Computed density, volume per atom and band gap of selected crystals of space group Pnma that contain tellurium

The table lists the density, volume per atom and band gap of 8 crystals of space group Pnma that contain tellurium. All values were calculated with PBEsol in GPAW.

| crystal | density (g/cm³) | volume per atom (Å³) | band gap (eV) |
|---|---|---|---|
| KNaTe | 3.18 | 33.0 | 2.010 |
| Rb2Te | 3.71 | 44.6 | 1.752 |
| K2Te3 | 4.24 | 36.1 | 0.654 |
| Cs2Te | 4.33 | 50.2 | 1.824 |
| AlInTe2 | 5.48 | 30.1 | 0.000 |
| BaHfTe3 | 7.03 | 33.0 | 0.181 |
| ZrTe | 7.70 | 23.6 | 0.000 |
| LiHgTe | 7.94 | 23.4 | 0.000 |

The highest density in the table belongs to LiHgTe, with 7.94 g/cm³. The lowest belongs to KNaTe, with 3.18 g/cm³. Where the density is higher, the band gap is mostly smaller. Cs2Te does not fit this pattern when set beside Rb2Te. Its density is higher, 4.33 g/cm³ against 3.71 g/cm³. Its band gap is larger, 1.824 eV against 1.752 eV. Known property of PBEsol: its band gaps are usually smaller than measured ones.